Crystals of space group R3 that contain oxygen: computed maximum atomic spin moment and formation energy

The table below covers 10 crystals of space group R3 that contain oxygen. Its columns give the maximum atomic spin moment and formation energy. None of these values was measured. They come from PBE+U calculations in VASP.

| crystal | max. spin moment of an atom (μB) | formation energy (eV/atom) |
|---|---|---|
| GaCo2SbO6 | 2.7 | −1.75 |
| CrCo2ReO6 | 3.1 | −1.73 |
| Ni2BiSbO6 | 1.8 | −1.58 |
| Mn3Cd3B4O12 | 4.6 | −2.25 |
| Cd3Ni3B4O12 | 1.8 | −1.98 |
| MnCr2NiO6 | 3.5 | −1.97 |
| CrFe3O6 | 4.3 | −1.87 |
| CrCo3Bi4O12 | 2.8 | −1.54 |
| Ni3SbO6 | 1.8 | −1.42 |
| Ba6Mn5O15 | 4.6 | −2.57 |

In most cases a larger maximum atomic spin moment goes with a lower formation energy. CrCo2ReO6 and Cd3Ni3B4O12 break the pattern. CrCo2ReO6 has the larger maximum atomic spin moment, at 3.1 μB against 1.8 μB. Its formation energy, −1.73 eV/atom, is higher than the −1.98 eV/atom of Cd3Ni3B4O12. The 3 crystals that contain manganese have a mean formation energy of −2.26 eV/atom. For the others the mean is −1.70 eV/atom. The formation energy spans a range from −2.57 eV/atom for Ba6Mn5O15 to −1.42 eV/atom for Ni3SbO6.